### Results for crystals of space group P-4m2, mean nearest-neighbour distance and effective hole mass

Here are calculated values for 14 crystals of space group P-4m2, covering mean nearest-neighbour distance and effective hole mass, obtained with AM05 using SIESTA.

| crystal | mean nearest-neighbour distance (Å) | hole mass (mₑ) |
|---|---|---|
| ZnCdTe2 | 2.7222 | 0.169 |
| Al2GaInSb4 | 2.7007 | 0.086 |
| Cd2SeS | 2.5554 | 0.245 |
| ZnCdSe2 | 2.5244 | 0.194 |
| AlInP2 | 2.4506 | 0.256 |
| Al2GaInP4 | 2.4028 | 0.265 |
| GaAlP2 | 2.3741 | 0.270 |
| Zn2SeS | 2.3605 | 0.323 |
| KMgScN2 | 2.3032 | 1.637 |
| Be2TeS | 2.2141 | 0.319 |
| LaTaO4 | 2.1646 | 4.118 |
| YGaN2 | 2.0770 | 1.380 |
| ScTaO4 | 2.0123 | 1.216 |
| GaBN2 | 1.7076 | 0.552 |

Of all the entries, ZnCdTe2 shows the largest mean nearest-neighbour distance (2.7222 Å) and GaBN2 the smallest (1.7076 Å). As a rough rule in this table, the effective hole mass is smaller for crystals whose mean nearest-neighbour distance is larger, although not every pair follows it. The trend breaks for KMgScN2 relative to GaBN2, where a larger mean nearest-neighbour distance (2.3032 Å rather than 1.7076 Å) comes with an effective hole mass that is larger, namely 1.637 mₑ rather than 0.552 mₑ. Keep in mind that this kind of calculation says nothing about whether every one of these crystals can be made. Some are known only on paper.